**Values of mean nearest-neighbour distance, formation energy and maximum atomic spin moment for crystals that contain hafnium**

Here 10 crystals that contain hafnium are listed with mean nearest-neighbour distance, formation energy and maximum atomic spin moment. These values were calculated in VASP with PBEsol. Unlike the other columns, the mean atomic mass follows directly from the formula.

```
crystal      structure  mean nearest-neighbour distance (Å)  mean atomic mass (u)  formation energy (eV/atom)  max. spin moment of an atom (μB)
HfV3O8            C222                               1.9105                    38                     −2.6832                               1.1
Ba2HfRuO6        Fm-3m                               2.1741                    65                     −2.7293                               1.4
Hf3CrN4          Pm-3m                               2.2153                    80                     −1.6303                               2.8
Hf3Fe3GePb2        P-6                               2.5723                   132                     −0.1208                               1.7
HfVO4         P2_12_12                               1.9268                    49                     −2.9951                               1.0
ZrHfV2O8            Pm                               1.8666                    42                     −2.8722                               1.0
Hf2Ti2VN5         I4mm                               2.0975                    57                     −1.7749                               0.3
HfMnSi            Cmcm                               2.4675                    87                     −0.7293                               1.4
Hf3Ti3Cr2N8       Immm                               2.0851                    56                     −1.5907                               2.4
HfTi3Se8          Cmmm                               2.6406                    79                     −0.8026                               0.4
```

In most pairs of crystals, the one with the larger mean nearest-neighbour distance also has the higher mean atomic mass. One exception is HfTi3Se8. Its mean nearest-neighbour distance of 2.6406 Å exceeds the 2.4675 Å of HfMnSi. Its mean atomic mass, 79 u, is nevertheless lower than the 87 u of HfMnSi. Of the crystals in the table, HfTi3Se8 has the largest mean nearest-neighbour distance, at 2.6406 Å. The smallest mean nearest-neighbour distance belongs to ZrHfV2O8, at 1.8666 Å.